We computed the static permittivity, refractive index, mean nearest-neighbour distance and density of 10 crystals that contain chlorine with r2SCAN in the unnamed plane-wave code. The values are listed below.

<table>
<tr><th>crystal</th><th>static relative permittivity</th><th>long-wavelength refractive index</th><th>mean nearest-neighbour distance (Å)</th><th>density (g/cm³)</th></tr>
<tr><td>Ac4BrCl3O4 (I4mm)</td><td>13</td><td>1.960</td><td>2.7551</td><td>7.264</td></tr>
<tr><td>Ac2BrClO2 (P4mm)</td><td>13</td><td>1.976</td><td>2.7671</td><td>7.366</td></tr>
<tr><td>BaCa3Cl4F4 (I4mm)</td><td>13</td><td>1.693</td><td>2.5895</td><td>3.470</td></tr>
<tr><td>Ca2Cl3F (Pmn2_1)</td><td>9</td><td>1.706</td><td>2.5480</td><td>2.667</td></tr>
<tr><td>AgCl (P6_3/mmc)</td><td>9</td><td>1.930</td><td>2.6116</td><td>4.703</td></tr>
<tr><td>Ba2IClF2 (P4mm)</td><td>8</td><td>1.747</td><td>2.9047</td><td>4.806</td></tr>
<tr><td>AcCl3 (P6_3/m)</td><td>8</td><td>1.789</td><td>3.0404</td><td>4.709</td></tr>
<tr><td>Cs4HfGeCl12 (R-3m)</td><td>5</td><td>1.660</td><td>2.6718</td><td>3.552</td></tr>
<tr><td>RbCl (rock salt)</td><td>5</td><td>1.498</td><td>3.3073</td><td>2.775</td></tr>
<tr><td>KCl (rock salt)</td><td>5</td><td>1.500</td><td>3.1465</td><td>1.987</td></tr>
</table>

In most cases, a higher refractive index goes together with a higher density. A comparison of Ca2Cl3F with Cs4HfGeCl12 runs against this tendency: Ca2Cl3F has a higher refractive index (1.706 against 1.660), and yet its density, 2.667 g/cm³, is lower than the 3.552 g/cm³ of Cs4HfGeCl12. The tendency is broken again by AgCl and Ba2IClF2. For AgCl we find a higher refractive index than for Ba2IClF2, namely 1.930 against 1.747, and yet a density of 4.703 g/cm³, which is lower than the 4.806 g/cm³ found for Ba2IClF2. Among the crystals in the table, Ac2BrClO2 has the highest refractive index (1.976) and RbCl has the lowest refractive index (1.498). The 3 crystals that contain actinium have a mean refractive index of 1.908, compared with 1.676 for the remaining crystals.

These calculations say nothing about whether each crystal can be made. Some of them exist only on paper so far.